Crystals that contain gallium: minimum direct gaps

We calculated the minimum direct gaps of 13 crystals that contain gallium with HSE06@PBE, using GPAW. The results are summarized in the table. These calculations start from structures that had already been relaxed with LDA. The column for mean atomic mass needs no calculation, since the formula determines it.

| crystal | minimum direct gap (eV) | mean atomic mass (u) |
|---|---|---|
| GaIn2AsP2 (Imm2) | 1.447 | 73 |
| AlGa4InN6 (Cm) | 2.936 | 42 |
| Al4GaAs5 (Imm2) | 2.111 | 55 |
| GaIn5P6 (Pm) | 1.524 | 69 |
| Al2GaInO6 (R3) | 5.032 | 33 |
| Ga3As2P (P3m1) | 1.762 | 65 |
| GaTlF4 (I-4m2) | 5.134 | 58 |
| GaInSe3 (Cm) | 1.195 | 84 |
| TaGaO4 (C2) | 5.468 | 52 |
| LaGaO3 (R-3c) | 5.825 | 51 |
| NaGaF4 (R-3m) | 7.214 | 28 |
| AlGaInAs3 (P3m1) | 1.079 | 73 |
| Ga3InO6 (R3) | 4.175 | 42 |

The minimum direct gap ranges from 1.079 eV for AlGaInAs3 to 7.214 eV for NaGaF4. Crystals with a higher mean atomic mass tend to have a smaller minimum direct gap. Compare GaTlF4 with AlGa4InN6: the mean atomic mass is 58 u for GaTlF4 and 42 u for AlGa4InN6, so GaTlF4 has the higher mean atomic mass. Its minimum direct gap, however, is larger, 5.134 eV against 2.936 eV. The same kind of exception appears for LaGaO3 and Al2GaInO6. Of the two, LaGaO3 has the higher mean atomic mass, 51 u against 33 u, but its minimum direct gap is larger: 5.825 eV against 5.032 eV for Al2GaInO6. The 4 crystals that contain arsenic have a mean minimum direct gap of 1.600 eV, while the others have a mean of 4.278 eV.